Formation energy and maximum zone-centre phonon frequency without LO shift of crystals that contain indium

Here we compare 10 crystals that contain indium by their formation energy and maximum zone-centre phonon frequency without LO shift. Every value comes from a PBEsol calculation in VASP. Some of these crystals exist only on paper, and calculations of this kind do not reveal which of them can be made.

\begin{tabular}{lrrr}
\hline
crystal & structure & formation energy (eV/atom) & max. phonon at Γ, no LO shift (cm⁻¹) \\
\hline
Ba2NbInO6 & P4/mmm & -2.657 & 724 \\
Li2MgIn & Heusler & -0.251 & 338 \\
InAgAsCl & I2\_12\_12\_1 & -0.226 & 250 \\
In2Bi & antifluorite & 0.116 & 91 \\
AlIn2P2N & Imm2 & -0.246 & 460 \\
AlGa2In2P5 & Cm & -0.344 & 425 \\
In2AuSb2 & P2/c & -0.058 & 148 \\
AlInBiAs & R3m & -0.069 & 340 \\
AlIn2Sb3 & P3m1 & -0.073 & 307 \\
KHf2InO6 & P4/mmm & -2.585 & 859 \\
\hline
\end{tabular}

Sort the crystals by formation energy, and their maximum zone-centre phonon frequencies without LO shift mostly run the other way. With a formation energy of −0.069 eV/atom, AlInBiAs outranks InAgAsCl at −0.226 eV/atom. Its maximum zone-centre phonon frequency without LO shift, however, comes out higher: 340 cm⁻¹ for AlInBiAs against 250 cm⁻¹ for InAgAsCl. KHf2InO6 has the highest maximum zone-centre phonon frequency without LO shift in the table, 859 cm⁻¹, while In2Bi has the lowest, 91 cm⁻¹.